**Exercise: density of states near the Fermi level and work function for a set of single layers that contain sulfur**

We begin with a table of 12 single layers that contain sulfur, giving the density of states near the Fermi level and work function of each as calculated with PBE in the program GPAW 26.7.0. It should be borne in mind that the atomic positions and cell shapes come from a prior relaxation with PBEsol.

<table>
<tr><th>crystal</th><th>DOS within 0.2 eV of the Fermi level (states/eV per atom)</th><th>work function (eV)</th></tr>
<tr><td>Zr2Sn2Se7S</td><td>0.19</td><td>5.8</td></tr>
<tr><td>HfGe3Se6S2</td><td>0.26</td><td>5.7</td></tr>
<tr><td>WSnS4</td><td>0.28</td><td>5.5</td></tr>
<tr><td>TiReS4</td><td>0.30</td><td>5.8</td></tr>
<tr><td>VPtSe2S2</td><td>0.37</td><td>5.3</td></tr>
<tr><td>VSnS4</td><td>0.42</td><td>5.9</td></tr>
<tr><td>TaMoS4</td><td>0.44</td><td>6.0</td></tr>
<tr><td>NbMoS4</td><td>0.49</td><td>6.1</td></tr>
<tr><td>VMoS4</td><td>0.53</td><td>5.9</td></tr>
<tr><td>TiVS4</td><td>0.56</td><td>5.6</td></tr>
<tr><td>NbWTe3S</td><td>0.82</td><td>5.0</td></tr>
<tr><td>FeRuCS</td><td>0.91</td><td>5.0</td></tr>
</table>

No clear tendency links the densities of states near the Fermi level to the work functions of these crystals. Splitting the table, the mean density of states near the Fermi level is 0.27 states/eV per atom for the 3 crystals that contain selenium and 0.53 states/eV per atom for the remaining ones. The highest density of states near the Fermi level in the table belongs to FeRuCS, at 0.91 states/eV per atom, and the lowest to Zr2Sn2Se7S, at 0.19 states/eV per atom.